## Defect formation energy and maximum shift of a host atom for a set of germanium interstitials in crystals that contain germanium

For 10 germanium interstitials in crystals that contain germanium I computed defect formation energy and maximum shift of a host atom at the PBE level in VASP. The table gives the values.

| crystal | crystal structure | defect | defect formation energy (eV) | max. shift of a host atom (Å) |
|---|---|---|---|---|
| Ge3N4 | P6_3/m | Ge interstitial, cell of 29 atoms | 4.6 | 0.1 |
| Si3Ge3N8 | P-6 | Ge interstitial, cell of 29 atoms | 5.3 | 0.1 |
| Ge | diamond | Ge interstitial, cell of 33 atoms | 3.3 | 0.1 |
| Hf4Ni4Si3Ge | P-43m | Ge interstitial, cell of 25 atoms | 3.3 | 0.2 |
| Mg2SiGeO6 | R3 | Ge interstitial, cell of 41 atoms | 7.8 | 0.5 |
| In2Ge2O7 | C2/m | Ge interstitial, cell of 34 atoms | 2.9 | 0.8 |
| Si7Ge | P-4m2 | Ge interstitial, −3% biaxial strain in the (001) plane, cell of 33 atoms | 3.4 | 1.4 |
| Si3Ge | R3 | Ge interstitial, cell of 25 atoms | 2.8 | 1.5 |
| SiGe3O8 | C2 | Ge interstitial, cell of 25 atoms | 1.9 | 1.6 |
| Si6Ge7Sn | R3m | Ge interstitial, cell of 43 atoms | 2.5 | 1.8 |

Sorting by defect formation energy shows a tendency: the crystals with a higher defect formation energy mostly have a smaller maximum shift of a host atom. An exception is the Ge interstitial in Mg2SiGeO6: its defect formation energy (7.8 eV) is higher than that of the Ge interstitial in Ge (3.3 eV), yet its maximum shift of a host atom (0.5 Å) is larger than that of the Ge interstitial in Ge (0.1 Å). The largest value of defect formation energy in this set, 7.8 eV, is that of the Ge interstitial in Mg2SiGeO6. The smallest, 1.9 eV, is that of the Ge interstitial in SiGe3O8.